# Table of mean nearest-neighbour distance, maximum atomic spin moment and work function for films with (001) faces that contain germanium

Below are mean nearest-neighbour distance, maximum atomic spin moment and work function of 8 films with (001) faces that contain germanium. All values were calculated with PBEsol in VASP.

| crystal | crystal structure | film | mean nearest-neighbour distance (Å) | max. spin moment of an atom (μB) | work function (eV) |
|---|---|---|---|---|---|
| CrGeTe2(001) | Pnnm | 8.1 Å | 2.719 | 3.66 | 4.3 |
| MnAlGe(001) | P4/nmm | 5.8 Å | 2.599 | 2.16 | 4.7 |
| MgMn2GaGe2(001) | – | 13 Å, Ga at the surface | 2.571 | 2.19 | 4.8 |
| MgMnGe(001) | P4/nmm | 6.4 Å | 2.571 | 2.25 | 3.6 |
| MgMn2AlGe2(001) | – | 13 Å, Al at the surface | 2.564 | 2.11 | 4.7 |
| MgMn2CdGe2(001) | – | 13 Å, Cd at the surface | 2.562 | 2.09 | 4.1 |
| CoRuSiGe(001) | P2_1 | 14.1 Å | 2.346 | 0.83 | 4.7 |
| CrGe(001) | P2_13 | 4.7 Å | 2.262 | 0.00 | 4.5 |

The maximum atomic spin moment of CrGeTe2(001), 3.66 μB, is the largest in the table. That of CrGe(001), 0.00 μB, is the smallest. Maximum atomic spin moment tends to be larger where mean nearest-neighbour distance is larger. One exception: the mean nearest-neighbour distance of MnAlGe(001) is larger than that of MgMnGe(001), 2.599 Å against 2.571 Å, yet its maximum atomic spin moment, 2.16 μB, is smaller than 2.25 μB.